Results for films with (010) faces that contain silicon: mean nearest-neighbour distance and surface energy

For each of 10 films with (010) faces that contain silicon, the mean nearest-neighbour distance and surface energy were calculated with MACE-MPA-0 using MACE 0.3.16 and are given in the table below.

```
crystal        crystal structure    film  mean nearest-neighbour distance (Å)  surface energy (J/m²)
Si2Ge3Pb(010)               Imm2  18.4 Å                                2.467                    0.8
Si4C(010)                   C2/m   7.0 Å                                1.972                    1.0
Pt2SiGe(010)              P2_1/m   7.3 Å                                2.431                    1.2
SiC(010)                      Cm   4.2 Å                                1.679                    1.3
Ni2SiGe(010)              P2_1/m   8.5 Å                                2.295                    1.6
PdPtSi2(010)              Pmc2_1  18.2 Å                                2.422                    1.7
Fe2SiGe(010)              Pmn2_1   5.5 Å                                2.392                    1.9
TiSi2(010)                  Immm   8.5 Å                                2.581                    1.9
ZnSiN2(010)               Pna2_1  15.6 Å                                1.808                    2.1
W2MoSi6(010)                Fmmm   3.9 Å                                2.494                    2.2
```

In this table, the surface energy and the mean nearest-neighbour distance show no clear relation.